## Effective electron mass and band gap of crystals that contain selenium: calculated values

Calculations with PBEsol+D3 in SIESTA were made for 8 crystals that contain selenium, and the effective electron mass and band gap obtained from them are listed below. The calculations started from structures that had already been relaxed with PBE+D3(BJ). The column with the mean atomic mass did not come from the calculations but from the formulas.

```
crystal            electron mass (mₑ)  band gap (eV)  mean atomic mass (u)
Se5S4 (P1)                        0.2           0.90                    58
BiSbTeSe2 (R-3m)                  0.1           0.31                   123
Al2Tl2Se3S (P3m1)                 0.1           0.59                    91
In2SeS (P-3m1)                    0.1           0.49                    85
Sn3Se2S4 (P-1)                    0.3           0.77                    71
Ga4Se3S (P-6m2)                   0.2           0.80                    68
Se8S (P1)                         0.1           0.50                    74
Ga8TeSe7 (P3m1)                   0.1           0.54                    77
```

Crystals with a larger band gap tended to have a lower mean atomic mass. An exception was found in Al2Tl2Se3S and Se8S. Although the band gap was larger for Al2Tl2Se3S (0.59 eV) than for Se8S (0.50 eV), the mean atomic mass of Al2Tl2Se3S was higher: 91 u against 74 u.